# Computed density and minimum direct gap of selected crystals that contain chlorine

The following table summarises the density and minimum direct gap of 15 crystals that contain chlorine, each calculated with rSCAN as implemented in GPAW 26.7.0.

```
crystal	structure	density (g/cm³)	minimum direct gap (eV)
BaCl2	fluorite	3.486	6.0
CuCl	zinc blende	4.277	0.9
CsLaCl4	R-3m	3.401	4.6
TiSnCl6	Fm-3m	2.332	1.7
NaAgBrCl	R3m	4.370	2.9
AgCl	zinc blende	4.434	1.6
MgH4Cl2O2	C2/m	1.936	6.1
LiCl	wurtzite	1.711	6.6
Li6AsClO5	F-43m	2.585	4.6
RbCl	CsCl type	3.346	5.9
CsCl	rock salt	3.263	5.5
Cs2ClF	P4/mbm	4.151	5.5
NaCl	rock salt	2.218	5.9
LiCl	rock salt	2.109	7.2
TlCl	rock salt	6.053	2.6
```

In most cases, a higher density goes together with a smaller minimum direct gap. Cs2ClF is an exception to this trend: its density is higher than that of TiSnCl6 (4.151 g/cm³ against 2.332 g/cm³), yet its minimum direct gap is larger (5.5 eV against 1.7 eV). At the two ends of the range in minimum direct gap are LiCl (rock salt), with 7.2 eV, and CuCl, with 0.9 eV. The mean minimum direct gap is 6.1 eV for the 3 crystals that contain lithium and 4.1 eV for all other entries.